Below are the Young's modulus and mean nearest-neighbour distance of 10 crystals that contain phosphorus. Each value comes from a PBEsol calculation carried out in VASP 6.6.1.

```
crystal      structure  Young's modulus (GPa)  mean nearest-neighbour distance (Å)
Mg3AsP            P3m1                   69.9                                 2.62
Li2CuP        P6_3/mmc                  118.1                                 2.42
Al2Ga2As3P        Amm2                  108.1                                 2.41
Al3Ga2As3P2         Cm                  110.3                                 2.39
Ga2AsP           I-42d                  119.6                                 2.38
OsAsP         P2_12_12                  344.4                                 2.37
Si3P4            P-43m                  134.9                                 2.28
RuP4            P2_1/c                  266.0                                 2.21
Al4P3N            Amm2                  127.3                                 2.14
AlB3P4           P-43m                  244.5                                 2.05
```

Crystals with a higher Young's modulus tend to have a smaller mean nearest-neighbour distance. One exception is OsAsP, which has a higher Young's modulus than Al4P3N (344.4 GPa against 127.3 GPa) but a larger mean nearest-neighbour distance (2.37 Å against 2.14 Å). The largest mean nearest-neighbour distance belongs to Mg3AsP (2.62 Å) and the smallest to AlB3P4 (2.05 Å).